Oxygen vacancies in crystals that contain oxygen: gap between filled and empty levels and maximum shift of a host atom

We calculate the gap between filled and empty levels and maximum shift of a host atom of 12 oxygen vacancies in crystals that contain oxygen with PBE, using VASP 6.6.1, and collect the results below.

| crystal | crystal structure | defect | gap between filled and empty levels (eV) | max. shift of a host atom (Å) |
|---|---|---|---|---|
| GePbO4 | Cmmm | O vacancy (4-fold site), cell of 23 atoms | 0.45 | 1.804 |
| Al2O3 | C2/m | O vacancy (site 3 of 3), cell of 29 atoms | 3.41 | 0.196 |
| MgScGaO4 | R3m | O vacancy (next to 1 Mg and 3 Sc), cell of 27 atoms | 0.46 | 0.233 |
| PbSb2O6 | P-31m | O vacancy, cell of 26 atoms | 1.30 | 0.262 |
| SiO2 | C2 | O vacancy (site 2 of 8), cell of 23 atoms | 4.87 | 0.355 |
| MgZnO2 | P3m1 | O vacancy (site 8 of 8), cell of 47 atoms | 1.50 | 0.296 |
| AlFeBi2O6 | R3 | O vacancy (3-fold site), cell of 29 atoms | 0.00 | 0.699 |
| MgZn2O3 | P6_3mc | O vacancy (next to 4 Zn), cell of 35 atoms | 1.37 | 0.279 |
| InCuO2 | P6_3/mmc | O vacancy, cell of 31 atoms | 0.57 | 0.363 |
| HfSiO4 | I-4m2 | O vacancy, +1% biaxial strain in the (001) plane, cell of 23 atoms | 3.63 | 0.322 |
| Rb3AuO2 | R-3c | O vacancy, cell of 23 atoms | 1.45 | 1.166 |
| Ta2O5 | Pbam | O vacancy (site 1 of 3), cell of 27 atoms | 0.18 | 0.241 |

In this set the gap between filled and empty levels does not follow the maximum shift of a host atom in any clear way. The O vacancy in SiO2 has the largest gap between filled and empty levels in the table, at 4.87 eV, and the O vacancy in AlFeBi2O6 the smallest, at 0.00 eV.